Computed lattice parameter a, Poisson's ratio and longitudinal speed of sound, crystals with the antifluorite structure

Calculations with CHGNet 0.3.0 in the chgnet package gave the lattice parameter a, Poisson's ratio and longitudinal speed of sound shown below for 6 crystals with the antifluorite structure.

| crystal | a (Å) | Poisson's ratio | longitudinal speed of sound (km/s) |
|---|---|---|---|
| Mg2Ge | 6.42 | 0.39 | 5.27 |
| Mg2Pb | 6.94 | 0.49 | 2.49 |
| Mg2Si | 6.36 | 0.43 | 5.85 |
| Mg2Ni | 6.13 | 0.35 | 4.78 |
| Ga2Au | 6.21 | 0.47 | 2.85 |
| Mg2Sn | 6.81 | 0.45 | 3.54 |

The extremes of longitudinal speed of sound are 5.85 km/s for Mg2Si and 2.49 km/s for Mg2Pb. Crystals with a higher Poisson's ratio mostly have a lower longitudinal speed of sound. The tendency does not hold for Mg2Si and Mg2Ni. Although Mg2Si has the higher Poisson's ratio, 0.43 against 0.35, its longitudinal speed of sound of 5.85 km/s is higher than the 4.78 km/s of Mg2Ni.